**Comparing elastic constant C13 and estimated Vickers hardness across crystals that contain gallium**

For 12 crystals that contain gallium, the elastic constant C13 and estimated Vickers hardness were calculated with PBE. The calculations were done in the unnamed code. The table shows the results. The calculations did not produce the mean atomic mass. It was worked out from the formula.

| crystal | structure | C13 (GPa) | mean atomic mass (u) | estimated Vickers hardness (GPa) |
|---|---|---|---|---|
| GaIn2Sb2As | P3m1 | 22.2 | 103.0 | 3.50 |
| GaIn2Sb2P | P3m1 | 23.4 | 95.6 | 3.66 |
| Ga3SbAs2 | I-4m2 | 37.3 | 80.1 | 5.29 |
| Ga2InAs2P | P3m1 | 29.3 | 72.5 | 5.29 |
| Ga4SbAsP2 | R3m | 28.2 | 67.2 | 5.59 |
| Ga4SbAs2P | P-42m | 39.9 | 72.7 | 5.74 |
| Al5GaAs6 | P31m | 30.2 | 54.5 | 5.87 |
| Al3GaIn2P6 | P3m1 | 35.5 | 47.2 | 6.04 |
| AlGaBAs3 | P3m1 | 36.2 | 55.4 | 7.33 |
| GaAlP2 | R3m | 38.2 | 39.7 | 7.39 |
| GaP | wurtzite | 30.2 | 50.3 | 7.64 |
| Ga2PN | P3m1 | 50.9 | 46.1 | 8.17 |

Of all crystals in the table, Ga2PN has the highest elastic constant C13, at 50.9 GPa. GaIn2Sb2As has the lowest elastic constant C13, at 22.2 GPa. Crystals with a higher estimated Vickers hardness tend to have a higher elastic constant C13 as well. This is a general trend and not a strict rule.

The trend does not hold for GaP and Ga4SbAs2P. GaP has an estimated Vickers hardness of 7.64 GPa, while Ga4SbAs2P has 5.74 GPa. However, GaP has an elastic constant C13 of 30.2 GPa, which is lower than the 39.9 GPa of Ga4SbAs2P. Another case is Al5GaAs6 compared with Ga3SbAs2. Here Al5GaAs6 has 5.87 GPa for the estimated Vickers hardness and Ga3SbAs2 has 5.29 GPa. For the elastic constant C13, the value of Al5GaAs6 is 30.2 GPa and that of Ga3SbAs2 is 37.3 GPa. This means that Al5GaAs6 has the higher estimated Vickers hardness but a lower elastic constant C13.